Gap between filled and empty levels and substitution energy across a set of niobium-doped crystals

For 11 niobium-doped crystals the table gives gap between filled and empty levels and substitution energy. The numbers were calculated with PBEsol, run in GPAW.

| crystal | crystal structure | defect | gap between filled and empty levels (eV) | substitution energy (eV) |
|---|---|---|---|---|
| MoN2 | P6_3/mmc | Nb-doped, cell of 24 atoms | 0.000 | -0.396 |
| W3MoO12 | Pmm2 | Nb-doped, cell of 32 atoms | 0.000 | -0.006 |
| LuTaO4 | C2/c | Nb-doped, cell of 24 atoms | 3.594 | 0.293 |
| CaZrTa2O8 | C2 | Nb-doped, cell of 24 atoms | 3.281 | 0.295 |
| YTaO4 | P2/c | Nb-doped, cell of 24 atoms | 3.659 | 0.337 |
| YScTa2O8 | P2 | Nb-doped, cell of 24 atoms | 3.734 | 0.428 |
| ScTa2AlO8 | Imm2 | Nb-doped, cell of 36 atoms | 2.543 | 0.511 |
| TiSiC2 | P6_3mc | Nb-doped, cell of 32 atoms | 0.000 | 0.709 |
| TiSi2O6 | C2 | Nb-doped, cell of 36 atoms | 0.100 | 2.756 |
| Zr3HfO8 | I-42m | Nb-doped, cell of 48 atoms | 0.000 | 3.342 |
| ZrO2 | Ccce | Nb-doped, +2% biaxial strain in the (110) plane, cell of 24 atoms | 0.000 | 3.396 |

For the 5 crystals that contain tantalum, the mean gap between filled and empty levels comes to 3.362 eV. The others average 0.017 eV. There is no clear pattern between gap between filled and empty levels and substitution energy across these crystals.

These are neutral defects. The energies assume that atoms are exchanged with the pure elements.